### Worked example: lattice parameter b and band gap of crystals of space group Pmn2_1 that contain nitrogen

The table lists the lattice parameter b and band gap of 6 crystals of space group Pmn2_1 that contain nitrogen. All values were calculated with PBEsol in GPAW. The band gaps here come from PBEsol. These are usually smaller than measured band gaps.

| crystal | b (Å) | band gap (eV) |
|---|---|---|
| In2PN | 6.7436 | 0.000 |
| TaVCN | 5.5149 | 0.000 |
| MnNF | 4.6928 | 0.000 |
| InAlN2 | 5.8379 | 1.055 |
| Zn3MoN4 | 5.5910 | 2.124 |
| Zn3WN4 | 5.6071 | 2.524 |

Compare the band gap with the lattice parameter b. No clear pattern appears.